**Calculated density of states at the Fermi level, volume per atom and density for crystals that contain molybdenum**

This table holds density of states at the Fermi level, volume per atom and density of 7 crystals that contain molybdenum, each computed with revPBE using SIESTA.

| crystal | structure | DOS at the Fermi level (states/eV per atom) | volume per atom (Å³) | density (g/cm³) |
|---|---|---|---|---|
| MoSb | CsCl type | 0.94 | 18.976 | 9.526 |
| InMo | CsCl type | 1.06 | 18.815 | 9.301 |
| MoSi2 | fluorite | 0.80 | 16.973 | 4.961 |
| MoSi2 | P6/mmm | 0.50 | 14.214 | 5.924 |
| FeMo | CsCl type | 0.76 | 13.976 | 9.018 |
| MoSi2 | I4/mmm | 0.08 | 13.696 | 6.148 |
| MoN | P6_3/mmc | 0.39 | 10.197 | 8.953 |

Where the density of states at the Fermi level is higher, the volume per atom is larger in most cases. The comparison between InMo and MoSb breaks the pattern. The density of states at the Fermi level is 1.06 states/eV per atom for InMo and 0.94 states/eV per atom for MoSb, but the volume per atom of InMo, 18.815 Å³, is smaller than the 18.976 Å³ found for MoSb.